Table of maximum zone-centre phonon frequency without LO shift, shear modulus, density and volume per atom for crystals of space group Pm that contain silicon

We consider 11 crystals of space group Pm that contain silicon. For each of them, maximum zone-centre phonon frequency without LO shift, shear modulus, density and volume per atom were calculated with MACE-MPA-0, using MACE 0.3.16.

```
crystal     max. phonon at Γ, no LO shift (cm⁻¹)  shear modulus (GPa)  density (g/cm³)  volume per atom (Å³)
Ti3WSi4                                   424.61                 87.8            6.331                  14.4
TiSi2SnO8                                 862.96                132.6            4.969                   9.8
Co3PtSiGe3                                355.20                 72.3            9.345                  13.7
Hf3NiSi4                                  403.96                 57.6            9.111                  16.1
Co2PdIrSi4                                383.65                 73.5            8.345                  13.2
Zr2TiNbSi4                                388.11                 99.0            5.503                  16.4
PtIrSi                                    409.67                 42.9           15.953                  14.4
Pd4SiGe3                                  290.07                 43.7            8.721                  16.0
HfSiGe2O8                                 831.17                129.2            6.673                   9.9
CoPt5Si5Ge                                366.71                 62.1           12.107                  14.3
CoNi6IrSi8                                398.21                 75.8            6.965                  12.3
```

Compare any two crystals in the table. In most cases, the one with the higher shear modulus has the lower density. An exception to the trend: Co3PtSiGe3 has a higher shear modulus than Pd4SiGe3 (72.3 GPa against 43.7 GPa), but a higher density (9.345 g/cm³ against 8.721 g/cm³). The highest shear modulus in the table belongs to TiSi2SnO8, at 132.6 GPa. The lowest belongs to PtIrSi, at 42.9 GPa.